# A table of films that contain sulfur and their mean nearest-neighbour distance and surface energy

Here we look at 7 films that contain sulfur. For each one, the table gives the mean nearest-neighbour distance and surface energy, calculated with PET-OMat-S using UPET 0.3.1.

| crystal | crystal structure | film | mean nearest-neighbour distance (Å) | surface energy (J/m²) |
|---|---|---|---|---|
| MnRhS4(010) | P2_1/c | 5.5 Å | 2.21 | 0.75 |
| Li2S(11-20) | P6_3/mmc | 5.8 Å | 2.31 | 0.46 |
| ZnS(110) | zinc blende | 5.7 Å | 2.30 | 0.45 |
| PbSnS2(010) | Amm2 | 6.2 Å | 2.57 | 0.40 |
| Ba4In2Te2S5(100) | P4/mbm | 8.5 Å | 2.76 | 0.34 |
| CdPb3S4(11-20) | R-3m | 4.1 Å | 2.66 | 0.14 |
| InAgS2(11-20) | R-3m | 7.6 Å | 2.37 | 0.10 |

As a general tendency, the mean nearest-neighbour distance is smaller where the surface energy is higher. Ba4In2Te2S5(100) and InAgS2(11-20) go against this. With 0.34 J/m², Ba4In2Te2S5(100) has the higher surface energy (for InAgS2(11-20) it is 0.10 J/m²), but the mean nearest-neighbour distance of Ba4In2Te2S5(100), 2.76 Å, is larger than that of InAgS2(11-20), 2.37 Å. The mean nearest-neighbour distance runs from 2.21 Å for MnRhS4(010) up to 2.76 Å for Ba4In2Te2S5(100).